The ionisation energy, electron affinity, surface energy and minimum direct gap of films with (100) faces

Using VASP and PBEsol, we calculated the ionisation energy, electron affinity, surface energy and minimum direct gap for 11 films with (100) faces, and the table shows the results.

| crystal | crystal structure | film | ionisation energy (eV) | electron affinity (eV) | surface energy (J/m²) | minimum direct gap (eV) |
|---|---|---|---|---|---|---|
| LiBeAs(100) | P4/nmm | 3.7 Å | 3.92 | 2.50 | 0.66 | 1.4 |
| Ga3In2As5(100) | C2 | 13.8 Å | 4.71 | 3.89 | 0.82 | 0.9 |
| IrSbTe(100) | Pca2_1 | 12.8 Å | 4.83 | 4.65 | 1.19 | 0.4 |
| AlGa4As5(100) | Imm2 | 6.0 Å | 5.08 | 4.91 | 0.77 | 0.5 |
| Al2In3P5(100) | I-4m2 | 6.1 Å | 5.25 | 4.92 | 0.84 | 0.7 |
| GaInTe5(100) | I-4 | 11.9 Å | 5.35 | 4.38 | 0.24 | 1.0 |
| GaInN2(100) | Pmn2_1 | 8.4 Å | 5.51 | 4.70 | 1.44 | 0.8 |
| MgCd4Se5(100) | I-4m2 | 8.6 Å | 5.80 | 4.26 | 0.36 | 1.5 |
| LiGaS2(100) | Pmn2_1 | 9.5 Å | 6.11 | 3.71 | 0.39 | 2.5 |
| NbAlO4(100) | C2/m | 17.4 Å | 7.67 | 4.50 | 1.49 | 3.3 |
| SiO2(100) | Pna2_1 | 5.1 Å | 8.42 | 2.79 | 0.71 | 5.7 |

- A larger electron affinity mostly comes with a smaller minimum direct gap.
- Not every crystal fits. NbAlO4(100) has an electron affinity of 4.50 eV and LiBeAs(100) one of 2.50 eV, so the electron affinity of NbAlO4(100) is larger. Yet the minimum direct gap of NbAlO4(100) is larger: 3.3 eV against 1.4 eV.
- Of all the crystals here, SiO2(100) has the largest minimum direct gap (5.7 eV) and IrSbTe(100) the smallest (0.4 eV).